## Crystals of four elements, calculated band gap and effective hole mass

The table lists 11 crystals of four elements with their band gap and effective hole mass, calculated with LDA in GPAW. The calculations used structures previously relaxed with r2SCAN. Mean atomic masses are taken from the formulas, not from the calculations.

```
crystal	mean atomic mass (u)	band gap (eV)	hole mass (mₑ)
MgCdB4H16 (Cmm2)	8.9	4.18	1.91
AlGaIn2S6 (P1)	51.9	1.25	1.25
KScHf2O6 (I-42m)	53.7	3.12	1.19
HfTiAl4O10 (Amm2)	30.9	3.12	1.03
Li2ScAsS4 (C2/m)	32.7	1.48	0.74
Li2ScBiS4 (C2/m)	49.5	1.47	0.66
Ti2SnPbO6 (I4mm)	51.8	1.06	0.62
Li2ScSbS4 (C2/m)	38.6	1.06	0.56
Ga3InCd2S8 (C2)	57.5	0.90	0.53
AlInCdTe4 (I-4)	109.2	1.18	0.25
Zn2BeHg3S6 (Cm)	77.8	0.34	0.18
```

Effective hole mass: maximum for MgCdB4H16 (1.91 mₑ), minimum for Zn2BeHg3S6 (0.18 mₑ). The effective hole mass and the band gap tend to increase together. An exception is AlGaIn2S6: its effective hole mass is larger than that of HfTiAl4O10 (1.25 mₑ against 1.03 mₑ), yet its band gap is smaller (1.25 eV against 3.12 eV). With only one element changing down its group, the effective hole mass still shows no consistent direction: Li2ScAsS4 0.74 mₑ, Li2ScSbS4 0.56 mₑ, Li2ScBiS4 0.66 mₑ.